# The lattice parameter a and maximum zone-centre phonon frequency without LO shift of crystals of space group R3m that contain phosphorus

Using MACE with MACE-MPA-0+D3(BJ), the lattice parameter a and maximum zone-centre phonon frequency without LO shift were calculated for 9 crystals of space group R3m that contain phosphorus, and the table below gives the values.

```
crystal      a (Å)  max. phonon at Γ, no LO shift (cm⁻¹)
In4SbAsP2   4.3211                                316.79
CuSiPS      3.6520                                469.22
In5SbAs2P2  4.3209                                317.96
Ga5AsP4     3.8841                                371.74
AlInSbP     4.2461                                427.77
SiPbAsP     3.8130                                490.26
GaInP2      4.0219                                353.95
B2SbP       3.4387                                569.83
Ga5SbAs2P2  3.9946                                367.65
```

A tendency can be seen for the maximum zone-centre phonon frequency without LO shift to be lower in crystals whose lattice parameter a is larger. An exception to the tendency is found in AlInSbP and Ga5SbAs2P2, where the lattice parameter a is larger for AlInSbP (4.2461 Å versus 3.9946 Å) while the maximum zone-centre phonon frequency without LO shift of AlInSbP is higher (427.77 cm⁻¹ versus 367.65 cm⁻¹). Taken on their own, the 4 crystals that contain indium give a mean maximum zone-centre phonon frequency without LO shift of 354.12 cm⁻¹, against 453.74 cm⁻¹ for the rest.